# Table of formation energies for crystals of space group P-4m2

Here are formation energies for 12 crystals of space group P-4m2. The calculations used rev-vdW-DF2 and were carried out in VASP. The mean atomic mass is derived from the formula, not from the calculations.

| crystal | mean atomic mass (u) | formation energy (eV/atom) |
|---|---|---|
| CrCuTe2 | 93 | 0.013 |
| SiGeO4 | 27 | −2.147 |
| ZnFeSe2 | 70 | −0.187 |
| TiGeO4 | 31 | −2.377 |
| Zn3CrTl2Se4 | 97 | −0.248 |
| ZrGeO4 | 38 | −2.502 |
| ZnHgSe2 | 106 | −0.393 |
| Sn2SO | 71 | −0.653 |
| MnFeSe2 | 67 | −0.290 |
| Pb2TeO | 139 | −0.150 |
| MgAg2F12 | 31 | −1.219 |
| ScTaO4 | 48 | −3.285 |

The formation energy ranges from −3.285 eV/atom for ScTaO4 to 0.013 eV/atom for CrCuTe2. The mean atomic masses mostly follow the formation energies. A crystal with a higher formation energy usually has a higher mean atomic mass. SiGeO4 and ScTaO4 run against this tendency. The formation energy of SiGeO4 is higher, at −2.147 eV/atom against −3.285 eV/atom. Yet its mean atomic mass is lower, at 27 u against 48 u. For the 3 crystals that contain germanium, the formation energy averages −2.342 eV/atom. For all others it averages −0.712 eV/atom.